Calculated values of electron affinity, mean nearest-neighbour distance, minimum direct gap and surface energy for films that contain sulfur

In the following table you will find 11 films that contain sulfur together with their electron affinity, mean nearest-neighbour distance, minimum direct gap and surface energy. All of these numbers were calculated with PBE in VASP.

```json
[
  {"crystal": "CaSO4(110)", "crystal structure": "F-43m", "film": "9.1 Å", "electron affinity (eV)": 2.63, "mean nearest-neighbour distance (Å)": 1.5923, "minimum direct gap (eV)": 4.0, "surface energy (J/m²)": 0.4},
  {"crystal": "Mg2SO(110)", "crystal structure": "P4/mmm", "film": "19.4 Å", "electron affinity (eV)": 2.50, "mean nearest-neighbour distance (Å)": 2.2386, "minimum direct gap (eV)": 3.0, "surface energy (J/m²)": -0.2},
  {"crystal": "Mg5Se2S3(11-20)", "crystal structure": "R3m", "film": "4.1 Å", "electron affinity (eV)": 3.27, "mean nearest-neighbour distance (Å)": 2.4077, "minimum direct gap (eV)": 2.9, "surface energy (J/m²)": 0.4},
  {"crystal": "La2S2O(010)", "crystal structure": "Pnma", "film": "4.1 Å", "electron affinity (eV)": 2.50, "mean nearest-neighbour distance (Å)": 2.4879, "minimum direct gap (eV)": 2.7, "surface energy (J/m²)": 0.5},
  {"crystal": "LaLuS3(100)", "crystal structure": "P2_1/m", "film": "13.7 Å", "electron affinity (eV)": 3.39, "mean nearest-neighbour distance (Å)": 2.6937, "minimum direct gap (eV)": 2.2, "surface energy (J/m²)": 0.6},
  {"crystal": "Na4SnS4(001)", "crystal structure": "P-42_1c", "film": "7.0 Å", "electron affinity (eV)": 3.81, "mean nearest-neighbour distance (Å)": 2.5931, "minimum direct gap (eV)": 2.1, "surface energy (J/m²)": 0.3},
  {"crystal": "CdS(11-20)", "crystal structure": "wurtzite", "film": "8.4 Å", "electron affinity (eV)": 4.28, "mean nearest-neighbour distance (Å)": 2.5054, "minimum direct gap (eV)": 1.8, "surface energy (J/m²)": 0.3},
  {"crystal": "CdPbSeS(10-10)", "crystal structure": "P6_3mc", "film": "7.1 Å", "electron affinity (eV)": 3.75, "mean nearest-neighbour distance (Å)": 2.6648, "minimum direct gap (eV)": 1.6, "surface energy (J/m²)": 0.1},
  {"crystal": "Cd3HgSe2S2(010)", "crystal structure": "Cm", "film": "6.5 Å", "electron affinity (eV)": 4.25, "mean nearest-neighbour distance (Å)": 2.5545, "minimum direct gap (eV)": 1.6, "surface energy (J/m²)": 0.2},
  {"crystal": "Cd4HgS5(100)", "crystal structure": "I-4m2", "film": "8.4 Å", "electron affinity (eV)": 4.53, "mean nearest-neighbour distance (Å)": 2.5109, "minimum direct gap (eV)": 1.4, "surface energy (J/m²)": 0.3},
  {"crystal": "Sb2Te2S(010)", "crystal structure": "C2/m", "film": "8.3 Å", "electron affinity (eV)": 3.95, "mean nearest-neighbour distance (Å)": 2.6305, "minimum direct gap (eV)": 1.2, "surface energy (J/m²)": 0.1}
]
```

- As a tendency, the minimum direct gap falls as the electron affinity rises in this table.
- CdS(11-20) and Sb2Te2S(010) go against this: with 4.28 eV against 3.95 eV, CdS(11-20) has the larger electron affinity, while its minimum direct gap (1.8 eV) is larger than that of Sb2Te2S(010) (1.2 eV).
- Of all the crystals here, CaSO4(110) has the largest minimum direct gap (4.0 eV), while Sb2Te2S(010) has the smallest (1.2 eV).